**Crystals that contain bromine: band gaps**

Calculations with rVV10 in Quantum ESPRESSO supply the band gaps of the 14 crystals that contain bromine shown below. All structures used here were first relaxed with PBE+D3(BJ). The values of mean atomic mass are taken from the formula of each crystal and were not calculated.

| crystal | structure | mean atomic mass (u) | band gap (eV) |
|---|---|---|---|
| Mg2PbI3Br3 | Pm | 97 | 2.24 |
| Cd2AsBr | R3m | 95 | 0.00 |
| ZrHfBr8 | P2 | 91 | 2.71 |
| HfTiAs2Br2 | Pm | 89 | 0.93 |
| LaBiBr2N2 | Pmm2 | 89 | 0.00 |
| ZrHfBr7Cl | P1 | 86 | 2.71 |
| ZrBr4 | P2/c | 82 | 2.68 |
| Mg2PbBr6 | R3m | 82 | 2.61 |
| Zr2Br7Cl | P1 | 78 | 2.70 |
| ZrHfBr4Cl4 | P2 | 73 | 2.85 |
| LaNbBr2N2 | Pmm2 | 70 | 0.70 |
| Zr2Br5Cl3 | P1 | 69 | 2.72 |
| ZrHfBr3Cl5 | P1 | 69 | 3.02 |
| Zr2Br3Cl5 | P1 | 60 | 3.00 |

Although the band gap of ZrHfBr8 (2.71 eV) is close to that of Zr2Br5Cl3 (2.72 eV), their mean atomic masses differ markedly: 91 u against 69 u. Taken as a whole, the table shows a lower mean atomic mass for crystals whose band gap is larger.

The tendency does not hold for ZrHfBr8 and LaNbBr2N2. With a band gap of 2.71 eV, ZrHfBr8 lies above LaNbBr2N2 at 0.70 eV, yet the mean atomic mass of ZrHfBr8 is higher, with 91 u against 70 u. The 8 crystals that contain zirconium have a mean band gap of 2.80 eV, while the remaining crystals have a mean of 1.08 eV.